## Calculated band gap and Young's modulus for crystals that contain magnesium

This record gives calculated band gap and Young's modulus for 7 crystals that contain magnesium. The calculations were run in CP2K with PBE+D4.

| crystal | band gap (eV) | Young's modulus (GPa) |
|---|---|---|
| MgTe (rock salt) | 0.33 | 88.06 |
| MgH2 (rutile) | 3.74 | 84.79 |
| MgTe (NiAs type) | 0.81 | 60.91 |
| MgZnSe2 (R3m) | 1.54 | 51.01 |
| Mg2PCl (P-6m2) | 0.86 | 48.81 |
| MgCl2 (CdI2 type) | 5.01 | 36.73 |
| CaMgCl4 (C2/m) | 4.76 | 30.77 |

The highest Young's modulus in the table belonged to MgTe (rock salt), at 88.06 GPa, and the lowest to CaMgCl4, at 30.77 GPa. Crystals with a higher Young's modulus generally had a smaller band gap. Against the tendency, MgH2 shows a higher Young's modulus than Mg2PCl (84.79 GPa vs. 48.81 GPa), while its band gap is larger (3.74 eV vs. 0.86 eV). A mean Young's modulus of 38.77 GPa was found for the 3 crystals that contain chlorine, compared with 71.19 GPa for the remainder.